Results for crystals that contain carbon: density of states near the Fermi level and Young's modulus

Using tblite with GFN1-xTB, we computed the density of states near the Fermi level and Young's modulus of 12 crystals that contain carbon. The table gives the values.

```
crystal	structure	DOS within 0.2 eV of the Fermi level (states/eV per atom)	Young's modulus (GPa)
Si2SnC5	P3m1	0.1	241.6
Si4GeC5	Cm	0.1	322.8
Ge3C	R3m	0.1	78.6
Ge3C	P6_3mc	0.1	89.3
Si4Ge3C	P-43m	0.1	120.3
Ge4SnC3	P3m1	0.1	115.7
Si4GeSnC4	Imm2	0.2	236.3
SiC	R-3m	0.2	309.2
Si3Ge2PbC2	Cmm2	0.3	123.5
Si3Ge2SnC2	Cmm2	0.3	127.4
TaSi3Ge3C	P3m1	0.4	95.0
NbSi3Ge2C2	Cm	0.8	101.2
```

The Young's modulus ranged from 78.6 GPa for Ge3C (R3m) to 322.8 GPa for Si4GeC5. Across the table, the Young's modulus gave no clear indication of the density of states near the Fermi level. We split the table into the 9 crystals that contain silicon and the rest. Their mean Young's moduli were 186.4 GPa and 94.5 GPa.